### Films that contain carbon, calculated work function and density of states near the Fermi level

The table below lists the work function and density of states near the Fermi level of 6 films that contain carbon, calculated with WC in Quantum ESPRESSO. All calculations started from structures that had been relaxed with PBE.

```
crystal        crystal structure                     film  work function (eV)  DOS within 0.2 eV of the Fermi level (states/eV per atom)
HfTiCN(110)               P4/mmm                    6.7 Å                3.16                                                      0.314
Ta2NbC3(110)                   –  10 Å, Nb at the surface                3.86                                                      0.366
TaNb2C3(001)                Immm                   19.0 Å                3.90                                                      0.390
HfC(001)               rock salt                    7.0 Å                4.00                                                      0.165
TaC(110)                       –  10 Å, Ta at the surface                4.04                                                      0.378
WSi3C4(11-20)               P3m1                    7.8 Å                4.85                                                      0.269
```

- In this table, the work function and the density of states near the Fermi level showed no clear relation to each other.
- At the top of the range for work function was WSi3C4(11-20) with 4.85 eV. At the bottom was HfTiCN(110) with 3.16 eV.
- HfC(001) and TaC(110) had nearly the same work function (4.00 eV and 4.04 eV) but clearly different densities of states near the Fermi level (0.165 states/eV per atom and 0.378 states/eV per atom).